A comparison of mean nearest-neighbour distance and surface energy across films with (100) faces

Calculations with MACE-MPA-0, performed in MACE, provide the mean nearest-neighbour distance and surface energy of the 14 films with (100) faces gathered in the following table.

| crystal | crystal structure | film | mean nearest-neighbour distance (Å) | surface energy (J/m²) |
|---|---|---|---|---|
| VCoSi(100) | Pnma | 5.9 Å | 2.31 | 2.91 |
| Mg4ZnO5(100) | C2/m | 17.2 Å | 2.05 | 2.52 |
| ZrHfNbN3(100) | P2_1/m | 16.7 Å | 2.17 | 2.23 |
| NbWSi4(100) | C2/m | 4.0 Å | 2.55 | 1.92 |
| WP2(100) | C2/m | 11.2 Å | 2.41 | 1.61 |
| Ru2SbP(100) | Pmn2_1 | 4.7 Å | 2.40 | 1.25 |
| LiCoAs(100) | P4/nmm | 7.5 Å | 2.41 | 1.06 |
| Hf2In5(100) | P4/mbm | 5.1 Å | 3.02 | 0.87 |
| AlCuO2(100) | Pna2_1 | 10.4 Å | 1.79 | 0.81 |
| TiVO4(100) | P-42_1m | 4.6 Å | 1.82 | 0.67 |
| FePdAs2Se2(100) | P2_1 | 5.8 Å | 2.39 | 0.62 |
| GaInP2(100) | Pmn2_1 | 8.0 Å | 2.40 | 0.60 |
| Ga3In2As5(100) | Imm2 | 6.3 Å | 2.51 | 0.51 |
| TiO2(100) | C2/m | 5.9 Å | 1.89 | 0.34 |

For these crystals, the mean nearest-neighbour distance and the surface energy appear to vary independently of one another.